The table below collects the formation energy, net spin moment per atom and density of states near the Fermi level for 6 crystals of space group C2/m, computed with PBE+D3(BJ) in VASP.

| crystal | formation energy (eV/atom) | net moment per atom (μB) | DOS within 0.2 eV of the Fermi level (states/eV per atom) |
|---|---|---|---|
| Hf2MoS6 | -1.2938 | 0.099 | 0.495 |
| Hf2VS6 | -1.3878 | 0.111 | 0.472 |
| VSnS4 | -0.6364 | 0.118 | 0.437 |
| Ti2VSe4S2 | -1.0544 | 0.122 | 0.511 |
| Zr2VSe4S2 | -1.1565 | 0.130 | 0.534 |
| VPtSe2S2 | -0.5197 | 0.190 | 0.401 |

Most of the time, the crystal with the higher formation energy is also the one with the larger net spin moment per atom. Not every pair fits. With -0.6364 eV/atom, VSnS4 has a higher formation energy than Zr2VSe4S2 (-1.1565 eV/atom), and still its net spin moment per atom of 0.118 μB is smaller than that of Zr2VSe4S2, 0.130 μB.